Computed values: minimum direct gap, lattice parameter a and effective electron mass of crystals of space group I-4m2 that contain sulfur

Below are the minimum direct gap, lattice parameter a and effective electron mass of 7 crystals of space group I-4m2 that contain sulfur. We calculated them with optB88-vdW, using SIESTA.

```
crystal     minimum direct gap (eV)   a (Å)  electron mass (mₑ)
Zn2HgSe2S                       0.5  4.0142                 0.1
Zn5SeS4                         1.8  3.9089                 0.2
Mg5TeSe2S2                      2.2  4.2678                 0.2
Cd3Se2S                         0.6  4.3165                 0.1
Mg3Se2S                         2.8  4.1850                 0.2
MgZn2Se2S                       2.0  4.0363                 0.2
Zn2CdSe2S                       1.1  4.0459                 0.1
```

The lattice parameter a says little about the minimum direct gap here. The two do not follow each other in any clear way. Take the averages. The 4 crystals that contain zinc come to 4.0013 Å in lattice parameter a, and the rest to 4.2564 Å.

A calculation cannot show that a crystal can be made. Some of those listed exist only on paper.